The table below lists the density and volume per atom of 7 crystals of space group Pmn2_1, all calculated with PBE in GPAW 26.7.0.

| crystal | density (g/cm³) | volume per atom (Å³) |
|---|---|---|
| Ti2SiSn | 5.7 | 17.8 |
| Co2ReWP2 | 12.6 | 12.1 |
| NbCo2MoSi2 | 7.7 | 13.0 |
| In2AsP | 5.0 | 27.8 |
| SrCa2MgPb2 | 4.9 | 34.6 |
| VCo2NiSi2 | 6.7 | 11.8 |
| TiPdSi2 | 6.0 | 14.6 |

No other crystal in the table reaches the density of Co2ReWP2, 12.6 g/cm³, and none falls below that of SrCa2MgPb2, 4.9 g/cm³. In most rows, density and volume per atom pull in opposite directions: a higher density usually comes with a smaller volume per atom.

Co2ReWP2 and VCo2NiSi2 do not fit the pattern. The density of Co2ReWP2, 12.6 g/cm³, is higher than that of VCo2NiSi2, 6.7 g/cm³, but its volume per atom is larger: 12.1 Å³ versus 11.8 Å³. Although Co2ReWP2 has the larger volume per atom, it is denser than VCo2NiSi2. Its mean atomic mass of 91.64 u, against 47.28 u for VCo2NiSi2, accounts for this fully, since density is mean atomic mass over volume per atom. Averaged over the 3 crystals that contain cobalt, the density comes to 9.0 g/cm³. For the others it is 5.4 g/cm³.